## Band gaps of crystals that contain zinc

This table gives band gaps for 20 crystals that contain zinc. Calculations done in GPAW 26.7.0 at the LDA level. Note on geometry. Relaxed earlier with PBEsol, a different method. The mean atomic mass column comes from the formula, not from the calculations. LDA usually gives band gaps smaller than measured.

```
crystal	structure	band gap (eV)	mean atomic mass (u)
Sr2ZnWO6	P2_1/c	2.978	52
Zn2SiGeN4	Pc	2.774	36
ZnBeO2	I-42d	2.770	27
LiZnPS4	I-4	2.501	33
ZnAlInO4	Imma	2.108	39
Zn3Se2S	Cmc2_1	1.431	64
MgZn3O4	Amm2	1.152	36
Mg2Zn2CdTe5	Pm	1.098	93
ZnPbS2	Cm	0.916	84
Rb2ZnNiCl6	P-3m1	0.915	51
MgZnCd2Te4	Cm	0.901	103
CaZn2P2	P-3m1	0.729	47
ZnPbSeS	P3m1	0.638	96
ZnAg	CsCl type	0.000	87
ZnAu3	Cu3Au type	0.000	164
MnZnTe2	P-6m2	0.000	94
Zn2Hg4Te3S3	Pm	0.000	118
Zn3Ru2	P4_132	0.000	80
ZnSnN2	R3m	0.000	53
ZnAu5	R32	0.000	175
```

Where the mean atomic mass is higher, the band gap is mostly smaller. MgZnCd2Te4 and Zn3Ru2 go against this. Mean atomic mass: 103 u for MgZnCd2Te4, 80 u for Zn3Ru2. Band gap: 0.901 eV for MgZnCd2Te4, 0.000 eV for Zn3Ru2. So MgZnCd2Te4 has the higher mean atomic mass but the larger band gap.

Of these crystals, 4 contain oxygen. Their band gaps average 2.252 eV, against 0.744 eV for the others. Mean atomic mass is almost equal for Sr2ZnWO6 and ZnSnN2, at 52 u and 53 u. But band gap is 2.978 eV for Sr2ZnWO6 and 0.000 eV for ZnSnN2.